# Crystals of space group P3m1 that contain nitrogen: calculated elastic constant C13, elastic constant C33, elastic constant C11 and density

All entries in the table below, the elastic constant C13, elastic constant C33, elastic constant C11 and density of 9 crystals of space group P3m1 that contain nitrogen, are results of calculations with PBEsol performed in the unnamed code. Calculations of this kind do not tell us whether all of these crystals can be made, and some of them exist only on paper.

```json
[
  {"crystal": "AlGa3P2N2", "C13 (GPa)": 62, "C33 (GPa)": 255.9, "C11 (GPa)": 170.6, "density (g/cm³)": 4.374},
  {"crystal": "Ga2AsN", "C13 (GPa)": 61, "C33 (GPa)": 201.3, "C11 (GPa)": 145.5, "density (g/cm³)": 5.719},
  {"crystal": "Y3Sc2InN6", "C13 (GPa)": 95, "C33 (GPa)": 354.9, "C11 (GPa)": 352.4, "density (g/cm³)": 5.938},
  {"crystal": "In6PN5", "C13 (GPa)": 79, "C33 (GPa)": 194.1, "C11 (GPa)": 176.5, "density (g/cm³)": 6.484},
  {"crystal": "GaIn3N4", "C13 (GPa)": 92, "C33 (GPa)": 263.9, "C11 (GPa)": 224.2, "density (g/cm³)": 6.753},
  {"crystal": "TiV2MoN4", "C13 (GPa)": 177, "C33 (GPa)": 819.2, "C11 (GPa)": 587.0, "density (g/cm³)": 6.948},
  {"crystal": "TaGaN2", "C13 (GPa)": 134, "C33 (GPa)": 409.8, "C11 (GPa)": 308.6, "density (g/cm³)": 9.426},
  {"crystal": "WMo7N8", "C13 (GPa)": 259, "C33 (GPa)": 774.0, "C11 (GPa)": 573.7, "density (g/cm³)": 10.198},
  {"crystal": "TaMo2CN2", "C13 (GPa)": 217, "C33 (GPa)": 780.3, "C11 (GPa)": 642.4, "density (g/cm³)": 11.130}
]
```

On the whole, the density is higher in crystals whose elastic constant C13 is higher, although not in every case. A counterexample is provided by AlGa3P2N2 and Ga2AsN. With an elastic constant C13 of 62 GPa, AlGa3P2N2 lies above Ga2AsN at 61 GPa, but its density, at 4.374 g/cm³, is lower than the 5.719 g/cm³ found for Ga2AsN.